The table lists net spin moment per atom, density of states near the Fermi level and degree of spin polarisation near the Fermi level for 10 crystals that contain platinum. We compute all values with LDA in FLEUR. We take structures that were relaxed beforehand with PBE, not with the method of these calculations.

```
crystal    structure  net moment per atom (μB)  DOS within 0.2 eV of the Fermi level (states/eV per atom)  degree of spin polarisation (%)
MnFe2Pt3        P2/m                     1.714                                                      0.829                               13
Fe2PdPt         P4mm                     1.526                                                      0.851                               42
Fe2Pt           C2/m                     1.897                                                      0.962                               44
Fe3Co3Pt2      P-4m2                     1.664                                                      1.100                               44
Fe2NiPt         P2/m                     1.550                                                      0.949                               44
Ni3Pt2        I4/mmm                     0.475                                                      1.778                               54
Ni2PdPt         P4mm                     0.474                                                      1.604                               57
FeNi2Pt        P-6m2                     1.028                                                      1.066                               58
CoPt          P4/mmm                     1.091                                                      1.216                               62
NiPt         WC type                     0.520                                                      1.861                               73
```

NiPt has the highest degree of spin polarisation near the Fermi level in the table, at 73 %, and MnFe2Pt3 the lowest, at 13 %. We see a general tendency for a higher density of states near the Fermi level to go with a higher degree of spin polarisation near the Fermi level. Not every pair follows the pattern. For Ni3Pt2 and FeNi2Pt, the densities of states near the Fermi level are 1.778 states/eV per atom and 1.066 states/eV per atom, so Ni3Pt2 has the higher density of states near the Fermi level, yet the degrees of spin polarisation near the Fermi level are 54 % and 58 %, and the degree of spin polarisation near the Fermi level of Ni3Pt2 is the lower one. The 6 crystals that contain iron have a mean degree of spin polarisation near the Fermi level of 41 %. The others average 62 %.